# Poisson's ratio and volume per atom for crystals of the Cu3Au type

For 10 crystals of the Cu3Au type we ran PBEsol calculations in VASP. The table shows the resulting Poisson's ratio and volume per atom.

```
crystal  Poisson's ratio  volume per atom (Å³)
YIn3                0.29                23.819
Mg3Sb               0.32                22.340
NaGe3               0.35                18.897
ZnAg3               0.37                15.989
InPd3               0.37                15.648
Pt3Ge               0.39                15.000
Li3Cu               0.31                14.730
AlPd3               0.35                14.249
VZn3                0.27                13.347
GaFe3               0.34                11.646
```

The volume per atom ranges from 11.646 Å³ for GaFe3 up to 23.819 Å³ for YIn3. We do not see any clear link between volume per atom and Poisson's ratio for these crystals. Pt3Ge and Li3Cu have nearly the same volume per atom (15.000 Å³ and 14.730 Å³), but their Poisson's ratio differs clearly: 0.39 against 0.31.